The table below lists the elastic constant C11 and formation energy of 15 crystals of four elements, calculated with PBEsol in the unnamed code.

```
crystal	structure	C11 (GPa)	formation energy (eV/atom)
AlAgSiS4	I-4	62	-0.73
Al2GaIn2As5	R3m	114	-0.29
ZnCdHgSe3	P3m1	79	-0.45
MgGaInS4	R3m	90	-0.79
CdAg2GeTe4	I-42m	59	-0.11
HfTiPb2O6	Fm-3m	329	-2.45
TiCdCo6C2	P4/mmm	454	-0.16
Hf2SiGeS2	P-4m2	257	-1.21
Mg2Cd2HgTe5	R3m	61	-0.51
BaYSe2F	P4/mmm	128	-2.55
AlRhRuW	P4mm	474	-0.47
MgCoNi2C	P4/mmm	359	-0.16
Ti2CoCuSb2	R3m	204	-0.36
GaIn3As2P2	P-4m2	112	-0.22
LiIn2AgS4	I-4	60	-0.70
```

AlRhRuW came out with the highest elastic constant C11, 474 GPa, while CdAg2GeTe4 had the lowest elastic constant C11, 59 GPa. No clear trend linked the formation energy to the elastic constant C11 in this set of crystals.